**Table of density, minimum direct gap and volume per atom for crystals that contain strontium**

Recorded below are the density, minimum direct gap and volume per atom of 10 crystals that contain strontium. Every value was calculated with PBEsol using Quantum ESPRESSO 7.5. Calculations such as these leave open whether all of the crystals can be produced. Some exist only on paper.

\begin{tabular}{lrrr}
\hline
crystal & density (g/cm³) & minimum direct gap (eV) & volume per atom (Å³) \\
\hline
SrAgCO3F (P-6m2) & 4.401 & 1.79 & 14.796 \\
SrCa3O4 (C2/m) & 3.927 & 3.67 & 14.368 \\
Sr2TeS (R-3m) & 4.483 & 2.10 & 31.014 \\
SrHfAl2O6 (Imm2) & 6.726 & 4.12 & 10.273 \\
Sr3SbCl3 (Pm-3m) & 3.406 & 1.53 & 34.193 \\
Sr2BrN (R-3m) & 4.705 & 1.85 & 23.749 \\
BaSrHfTiO6 (Pmm2) & 6.847 & 2.61 & 13.273 \\
Sr4PtO6 (R-3c) & 6.661 & 2.24 & 14.540 \\
BaSrHfTiO6 (F-43m) & 6.927 & 2.51 & 13.119 \\
Sr2MoPbO6 (Fm-3m) & 6.152 & 0.42 & 15.503 \\
\hline
\end{tabular}

The largest minimum direct gap belongs to SrHfAl2O6 (4.12 eV) and the smallest to Sr2MoPbO6 (0.42 eV). On the whole, the volume per atom is smaller where the minimum direct gap is larger. An exception is SrCa3O4: its minimum direct gap is larger than that of BaSrHfTiO6 (F-43m) (3.67 eV against 2.51 eV), yet its volume per atom is larger (14.368 Å³ against 13.119 Å³). Averaged over the 3 crystals that contain hafnium, the minimum direct gap is 3.08 eV, against 1.94 eV for the others.